## Computed Debye temperature, longitudinal speed of sound and shear modulus across crystals that contain silver

All 18 crystals that contain silver in the table were run with PBEsol in VASP 6.6.1, and the columns give Debye temperature, longitudinal speed of sound and shear modulus.

| crystal | structure | elastic Debye temperature (K) | longitudinal speed of sound (km/s) | shear modulus (GPa) |
|---|---|---|---|---|
| AgReO4 | I4_1/a | 169.02 | 2.92 | 10.48 |
| Cu2Ag2TeSe | P4mm | 159.34 | 3.49 | 12.85 |
| Cu3AgBr4 | Pm-3m | 179.38 | 3.50 | 13.48 |
| Cs2ScAgF6 | Fm-3m | 213.12 | 3.67 | 13.67 |
| AlAgTeSe | I2_12_12_1 | 202.49 | 3.82 | 17.29 |
| InAgSe2 | R-3m | 196.99 | 3.71 | 19.47 |
| Al2Ag2SeS3 | C2 | 258.61 | 4.74 | 19.72 |
| ZnAg2SiS4 | I-4 | 265.72 | 4.75 | 20.91 |
| Ag2PbS2 | P-3m1 | 203.99 | 3.62 | 21.61 |
| Al2AgAsSe2 | I-4m2 | 258.16 | 4.54 | 22.64 |
| MgAgSn | half-Heusler | 235.39 | 3.95 | 24.53 |
| InCuAg2 | P3m1 | 210.50 | 3.72 | 24.97 |
| Ga4Ag2As2SeS3 | C2 | 268.62 | 4.46 | 26.18 |
| LiAg3 | Cu3Au type | 248.76 | 3.82 | 30.17 |
| CoAg | NiAs type | 330.28 | 4.80 | 56.48 |
| AgBO2 | I-42d | 558.25 | 6.84 | 83.82 |
| NiAgRu2 | P4/mmm | 387.09 | 5.58 | 86.40 |
| NiAgIr2 | P4/mmm | 333.83 | 4.84 | 95.17 |

AgBO2 has the highest longitudinal speed of sound here (6.84 km/s), and AgReO4 the lowest (2.92 km/s). In general, a higher longitudinal speed of sound comes with a higher Debye temperature in this table.

Against the tendency, AlAgTeSe and Cs2ScAgF6 stand the other way round in Debye temperature: AlAgTeSe has the higher longitudinal speed of sound (3.82 km/s vs. 3.67 km/s), but a Debye temperature of 202.49 K, which is lower than 213.12 K. Mean longitudinal speed of sound: 3.57 km/s for the 3 crystals that contain copper, 4.40 km/s for all the others.